What follows is a table of 11 crystals of space group R32 together with their density of states near the Fermi level and mean nearest-neighbour distance, each value calculated with PBEsol in the unnamed code.

```
crystal      DOS within 0.2 eV of the Fermi level (states/eV per atom)  mean nearest-neighbour distance (Å)
Ba2SrPt3Sb3                                                        0.6                                 2.91
GaInTe3                                                            0.2                                 2.83
TaAl5                                                              0.2                                 2.74
Zr3W3Sb2                                                           0.5                                 2.72
Ti3Nb3Bi2                                                          1.3                                 2.71
Hf3W3Sb2                                                           0.4                                 2.70
Ti3W3Sb2                                                           0.5                                 2.60
Nb3P2C                                                             0.7                                 2.41
Al3S2                                                              0.4                                 2.37
TaV2N3                                                             0.1                                 2.09
CuSnO3                                                             0.5                                 2.03
```

Looking at the density of states near the Fermi level column, Ti3Nb3Bi2 stands at the top with 1.3 states/eV per atom, whereas TaV2N3, at 0.1 states/eV per atom, has the lowest density of states near the Fermi level of the table. Within this set of crystals, the density of states near the Fermi level does not depend on the mean nearest-neighbour distance in any evident manner. With mean nearest-neighbour distance values of 2.72 Å and 2.71 Å, Zr3W3Sb2 and Ti3Nb3Bi2 are close in this respect, but their density of states near the Fermi level values of 0.5 states/eV per atom and 1.3 states/eV per atom set them clearly apart.